For 10 crystals that contain bismuth, the table gives the mean nearest-neighbour distance, density and band gap as calculated with MS2 using GPAW 26.7.0.

| crystal | structure | mean nearest-neighbour distance (Å) | density (g/cm³) | band gap (eV) |
|---|---|---|---|---|
| CsK2Bi | Heusler | 3.81 | 4.1 | 0.7 |
| YBi | CsCl type | 3.33 | 8.7 | 0.0 |
| YBi | rock salt | 3.13 | 8.0 | 0.0 |
| BaLiBi | P-6m2 | 3.12 | 5.9 | 0.5 |
| InBi | P4/nmm | 3.10 | 9.2 | 0.0 |
| LuBi | rock salt | 3.06 | 11.1 | 0.0 |
| InBi | zinc blende | 2.90 | 7.2 | 0.0 |
| Ag2AuBi2 | Cmce | 2.88 | 12.2 | 0.0 |
| NaBeBi | P6_3/mmc | 2.77 | 5.5 | 1.0 |
| LiBiO2 | I4_1/amd | 2.35 | 7.8 | 0.3 |

A higher density mostly goes with a smaller band gap. NaBeBi runs against this: its density is higher than that of CsK2Bi (5.5 g/cm³ against 4.1 g/cm³), yet its band gap is larger (1.0 eV against 0.7 eV).